The distance to the site's neighbours and change in volume per atom given here for 20 lithium-doped crystals were calculated, with MACE-MPA-0 as the method and MACE 0.3.16 as the code.

| crystal | crystal structure | defect | mean distance to neighbours (Å) | change in volume (%) |
|---|---|---|---|---|
| Mg2AgPd | P4/mmm | Li-doped, cell of 32 atoms | 3.06 | 0.15 |
| BaPd2 | cubic Laves | Li-doped, cell of 24 atoms | 2.83 | -0.18 |
| Mg2Zn2HgTe5 | R3m | Li-doped, cell of 30 atoms | 2.74 | 0.03 |
| Ru | hcp | Li-doped, cell of 36 atoms | 2.71 | -0.40 |
| Al2CuPt2 | P3m1 | Li-doped, cell of 30 atoms | 2.63 | -0.46 |
| Al4RhIr | I4/mmm | Li-doped, cell of 24 atoms | 2.62 | 0.46 |
| SiPbB2O6 | R-3 | Li-doped, cell of 40 atoms | 2.51 | -0.91 |
| MnFe2NiB2 | Fmm2 | Li-doped, cell of 36 atoms | 2.50 | 0.16 |
| NaCaSiHO4 | P2_1 | Li-doped, cell of 32 atoms | 2.41 | -1.31 |
| ZnHgS2 | P3m1 | Li-doped, cell of 36 atoms | 2.39 | -1.44 |
| BiFeO3 | R3c | Li-doped, cell of 40 atoms | 2.36 | -2.92 |
| Mg4ZrN4 | P-43m | Li-doped, cell of 36 atoms | 2.15 | -0.99 |
| Sr2MgSO6 | Fm-3m | Li-doped, cell of 40 atoms | 2.15 | 0.19 |
| MgTiAl2O6 | P-3m1 | Li-doped, cell of 40 atoms | 2.12 | 1.55 |
| SiC | P3m1 | Li-doped, cell of 70 atoms | 2.09 | 0.81 |
| La2MgMnO6 | R-3 | Li-doped, cell of 40 atoms | 2.07 | -0.78 |
| Ba2CuHgO4 | P4/mmm | Li-doped, cell of 32 atoms | 2.05 | -0.34 |
| Zn5CdO6 | P3m1 | Li-doped, cell of 36 atoms | 2.04 | -0.57 |
| MgScGaO4 | R3m | Li-doped, cell of 28 atoms | 2.02 | -0.74 |
| MgZn2O3 | Cm | Li-doped, cell of 36 atoms | 2.02 | -0.60 |

We see no clear connection between the distance to the site's neighbours and the change in volume per atom among these crystals. Averaged over the 3 crystals that contain aluminium, the change in volume per atom is 0.52 %. For the rest it is -0.58 %.